### Computed mean nearest-neighbour distance and density for crystals that contain mercury

For 10 crystals that contain mercury, I ran PET-MAD-S 1.6 calculations in UPET and collected the mean nearest-neighbour distance and density in the table below.

```
crystal	mean nearest-neighbour distance (Å)	density (g/cm³)
BaHgO2 (R-3m)	2.1482	6.440
CdHgSeS (P222)	2.5907	6.400
Mg2ZnHgTe3S (Pmm2)	2.6012	5.077
Mg2Cd2HgSe5 (R3m)	2.6161	5.146
HgTe (P3_221)	2.6991	8.181
Cd3HgPb2Te4Se2 (Cm)	2.7761	6.681
HgTe4S (Pmmn)	2.7785	6.414
HgCdTe2 (R3m)	2.8378	6.673
Ag2HgSi (F-43m)	2.8899	9.931
Ag2HgSn (F-43m)	3.0182	10.494
```

There is a tendency for the mean nearest-neighbour distance to be larger where the density is higher. Compare BaHgO2 with Mg2Cd2HgSe5: at 6.440 g/cm³ against 5.146 g/cm³, the density of BaHgO2 is higher, while its mean nearest-neighbour distance of 2.1482 Å is smaller than the 2.6161 Å of Mg2Cd2HgSe5. Mg2ZnHgTe3S sits at the low end with a density of 5.077 g/cm³, and Ag2HgSn at the high end with 10.494 g/cm³. Averaged over the 3 entries that contain sulfur, the density is 5.964 g/cm³. The remaining crystals average 7.649 g/cm³.